Computed electron affinity, ionisation energy and minimum direct gap for films with (001) faces

The table lists the electron affinity, ionisation energy and minimum direct gap of 11 films with (001) faces, calculated with HSE06@PBE in GPAW 26.7.0. The crystal structures had been relaxed with PBE before these calculations.

\begin{tabular}{lrrrrr}
\hline
crystal & crystal structure & film & electron affinity (eV) & ionisation energy (eV) & minimum direct gap (eV) \\
\hline
ZnP2(001) & P2\_1/c & 11.2 Å & 4.737 & 5.59 & 0.858 \\
WSBr(001) & F-43m & 5.0 Å & 3.580 & 4.67 & 1.091 \\
BaAg2SnSe4(001) & I222 & 8.6 Å & 3.964 & 5.80 & 1.834 \\
BiSeCl(001) & Pnma & 15.6 Å & 4.171 & 6.50 & 2.389 \\
AlGaS3(001) & C2/m & 13.8 Å & 4.825 & 7.18 & 2.444 \\
Ga2Ge2O7(001) & C2/c & 9.3 Å & 4.204 & 8.71 & 4.503 \\
BaI2(001) & Pnma & 16.3 Å & 2.002 & 6.57 & 4.637 \\
MgTa2O6(001) & P4\_2/mnm & 13.9 Å & 4.068 & 8.80 & 4.734 \\
HfSiO4(001) & P2\_1/c & 10.0 Å & 2.101 & 7.16 & 5.056 \\
CsAlBr4(001) & Pnma & 10.3 Å & 2.338 & 7.85 & 5.509 \\
SiO2(001) & P4\_12\_12 & 12.4 Å & 3.933 & 9.50 & 5.594 \\
\hline
\end{tabular}

The minimum direct gap was largest for SiO2(001), with 5.594 eV, and smallest for ZnP2(001), with 0.858 eV. Where the minimum direct gap was larger, the ionisation energy was usually higher too. HfSiO4(001) and Ga2Ge2O7(001) went against this tendency. HfSiO4(001) had the larger minimum direct gap (5.056 eV against 4.503 eV), yet its ionisation energy (7.16 eV) was lower than that of Ga2Ge2O7(001) (8.71 eV).